Results of a calculation of distance to the site's neighbours and change in volume per atom for point defects in crystals that contain chromium

Collected here are the distance to the site's neighbours and change in volume per atom of 16 point defects in crystals that contain chromium. None of the values is taken from experiment, since each was obtained in a PET-OMat-S calculation with UPET 0.3.1.

| crystal | crystal structure | defect | mean distance to neighbours (Å) | change in volume (%) |
|---|---|---|---|---|
| ThCr2Si2 | I4/mmm | Zr-doped, cell of 25 atoms | 3.172 | −2.67 |
| Cr3Rh | Pm-3n | Ni-doped, cell of 32 atoms | 2.525 | −1.07 |
| Cr2S3 | R-3 | P-doped, cell of 30 atoms | 2.368 | −0.89 |
| TaCrAlC | P-3m1 | 12.5% Ti | 2.115 | −0.40 |
| Cr3Ga | Pm-3n | Zn-doped, cell of 32 atoms | 2.559 | −0.03 |
| CrW2MoN4 | Cm | C-doped, cell of 24 atoms | 2.120 | 0.12 |
| CrIr3 | Cu3Au type | Pt-doped, cell of 32 atoms | 2.720 | 0.18 |
| Cr3MoO8 | Pm | 6.25% N | 1.954 | 0.23 |
| CrCuGe2O6 | R3 | Ti-doped, cell of 40 atoms | 2.049 | 0.48 |
| CrTe | NiAs type | 5.56% Br | 2.921 | 0.49 |
| ZrHfCrN3 | P3m1 | Mo-doped, cell of 36 atoms | 2.215 | 1.04 |
| TiCrP | P-62m | 11.1% As | 2.383 | 1.37 |
| Cr2CuS4 | spinel | Zn-doped, cell of 28 atoms | 2.328 | 1.73 |
| Cr2WP3 | P-6m2 | Nb-doped, cell of 24 atoms | 2.445 | 2.66 |
| CrFeTe2 | P3m1 | 11.1% In | 2.959 | 3.85 |
| CrH2 | fluorite | Zr-doped, cell of 24 atoms | 2.040 | 6.24 |

At the upper end of the change in volume per atom values stands Zr-doped CrH2 with 6.24 %, and at the lower end stands Zr-doped ThCr2Si2 with −2.67 %. Comparing the distance to the site's neighbours with the change in volume per atom, we find no consistent pattern in these data. Ti-doped CrCuGe2O6 and Zr-doped CrH2 have nearly the same distance to the site's neighbours, 2.049 Å and 2.040 Å, but clearly different values of change in volume per atom, namely 0.48 % and 6.24 %.